# Crystals of space group P4mm: elastic constant C44 and mean nearest-neighbour distance

The elastic constant C44 and mean nearest-neighbour distance in this table come from SevenNet-0 calculations in SevenNet and cover 8 crystals of space group P4mm.

```
crystal       C44 (GPa)  mean nearest-neighbour distance (Å)
ZrHfNi6B           49.4                                2.306
Al5Ni3CuRu         46.0                                2.522
TiNbCu2            49.5                                2.607
Fe2Co2NiPt         87.5                                2.470
ZnAl3FeNi3         78.9                                2.474
Fe2Co3Cu2Pt7       68.9                                2.651
MoTeO6             52.0                                1.867
MnAl4CoNi4         69.0                                2.476
```

Between elastic constant C44 and mean nearest-neighbour distance there is no clear pattern in this table. Of all entries, Fe2Co2NiPt has the highest elastic constant C44, at 87.5 GPa, and Al5Ni3CuRu has the lowest, at 46.0 GPa.